# Calculated formation energy, volume per atom and density for crystals that contain fluorine

Here we compare 9 crystals that contain fluorine. We calculate their formation energy, volume per atom and density with PET-MAD-S 1.6, using UPET 0.3.1. Unlike the other columns, the mean atomic mass is not a calculated result but follows from the formula.

```
crystal	structure	formation energy (eV/atom)	volume per atom (Å³)	mean atomic mass (u)	density (g/cm³)
Ag3ClF2	I4/mmm	-0.9737	17.3	66	6.4
NaMgF3	Cmcm	-3.5139	10.9	21	3.2
AlAuPt2F12	P-1	-1.9503	12.9	53	6.8
CaZrF6	Fm-3m	-4.1274	19.4	31	2.6
Cs2PtBr3F3	Fmm2	-1.8357	28.8	84	4.8
Sr3CaF8	Pm-3m	-4.2644	15.5	38	4.1
NaAgAu2F8	I422	-1.6081	14.3	56	6.5
YScF6	Fm-3m	-4.3464	18.4	31	2.8
Ga2In2As3F3	R3	-0.9749	22.2	65	4.9
```

- The formation energy ranges from −4.3464 eV/atom for YScF6 to −0.9737 eV/atom for Ag3ClF2.
- On the whole, the crystals with the higher mean atomic mass also have the higher formation energy.
- Cs2PtBr3F3 and Ga2In2As3F3 break the tendency. The mean atomic mass is higher for Cs2PtBr3F3 (84 u, against 65 u), while the formation energy is lower for Cs2PtBr3F3 (−1.8357 eV/atom, against −0.9749 eV/atom).